### Crystals that contain cobalt and their calculated Fermi velocity and density of states near the Fermi level

The following table contains Fermi velocity and density of states near the Fermi level for 10 crystals that contain cobalt. The values were calculated with Quantum ESPRESSO 7.5 at the PBE level. The crystal structures were relaxed beforehand with PBEsol. The mean atomic mass given in the table is derived from the formula, not from the calculations.

| crystal | mean atomic mass (u) | mean Fermi velocity (×10⁵ m/s) | DOS within 0.2 eV of the Fermi level (states/eV per atom) |
|---|---|---|---|
| CoIr (P3m1) | 125.6 | 3.487 | 1.055 |
| FeCo2 (CdI2 type) | 57.9 | 3.141 | 0.978 |
| CoCuPt2 (I-4m2) | 128.2 | 2.811 | 0.975 |
| CoIr (P-3m1) | 125.6 | 3.846 | 0.973 |
| CoIrRu2 (P-6m2) | 113.3 | 4.475 | 0.929 |
| CoNiPt (Imm2) | 104.2 | 3.358 | 0.916 |
| CoRuWMo (Pmmm) | 109.9 | 5.196 | 0.823 |
| Co2Cu (CdI2 type) | 60.5 | 4.032 | 0.681 |
| CoAuSn2 (P-3m1) | 123.3 | 6.253 | 0.546 |
| CoSi2 (fluorite) | 38.4 | 7.513 | 0.339 |

The density of states near the Fermi level is mostly lower where the Fermi velocity is higher. An exception is formed by CoIr (P3m1) and CoCuPt2: the Fermi velocity of CoIr (P3m1) (3.487 ×10⁵ m/s) is higher than that of CoCuPt2 (2.811 ×10⁵ m/s), yet its density of states near the Fermi level (1.055 states/eV per atom) is higher than that of CoCuPt2 (0.975 states/eV per atom). A further exception is given by CoIr (P-3m1) and CoNiPt. The Fermi velocity of CoIr (P-3m1) (3.846 ×10⁵ m/s) is higher than that of CoNiPt (3.358 ×10⁵ m/s), yet the density of states near the Fermi level of CoIr (P-3m1) (0.973 states/eV per atom) is higher than that of CoNiPt (0.916 states/eV per atom). Among the crystals listed, CoSi2 has the highest Fermi velocity, at 7.513 ×10⁵ m/s, and CoCuPt2 the lowest, at 2.811 ×10⁵ m/s.